Below are calculated volume per atom, formation energy and density for 11 crystals that contain niobium. Method: PBEsol, program: unnamed code.

| crystal | structure | volume per atom (Å³) | formation energy (eV/atom) | density (g/cm³) |
|---|---|---|---|---|
| Ta2NbMoC3 | Pm | 11.878 | -0.48 | 11.7 |
| NbAgS3 | R3 | 19.963 | -0.59 | 4.9 |
| NbW8 | I4/mmm | 15.860 | -0.03 | 18.2 |
| TaNb2N3 | P-6m2 | 10.649 | -1.33 | 10.6 |
| Nb3P | I-42m | 16.091 | -0.68 | 8.0 |
| Sr3Nb2S7 | C2/m | 22.955 | -1.54 | 4.1 |
| TiNbCo8Mo2 | P3m1 | 11.777 | -0.13 | 9.4 |
| Zr2Nb4C3 | P-3m1 | 14.614 | -0.55 | 7.5 |
| TiTaNb2C4 | P3m1 | 12.411 | -0.18 | 7.7 |
| K3Ta2NbSe9 | P4/mmm | 25.738 | -0.76 | 5.5 |
| NbAl2Co8W | P3m1 | 11.632 | -0.20 | 9.5 |

K3Ta2NbSe9 has the largest volume per atom in the table at 25.738 Å³, and TaNb2N3 the smallest at 10.649 Å³. Crystals with a larger volume per atom mostly have a lower density, though not in every case. This does not hold for NbW8 and TiNbCo8Mo2, though: the volume per atom of NbW8 is larger (15.860 Å³ compared with 11.777 Å³), yet its density is higher than that of TiNbCo8Mo2 (18.2 g/cm³ compared with 9.4 g/cm³). NbW8 has the larger volume per atom, yet it is the denser of the two. The reason is its heavier atoms: a mean atomic mass of 174 u against 67 u for TiNbCo8Mo2. Density is mean atomic mass over volume per atom, so the heavier atoms more than make up for the extra room. The volume per atom hardly differs between NbW8 (15.860 Å³) and Nb3P (16.091 Å³), yet the density does: 18.2 g/cm³ against 8.0 g/cm³.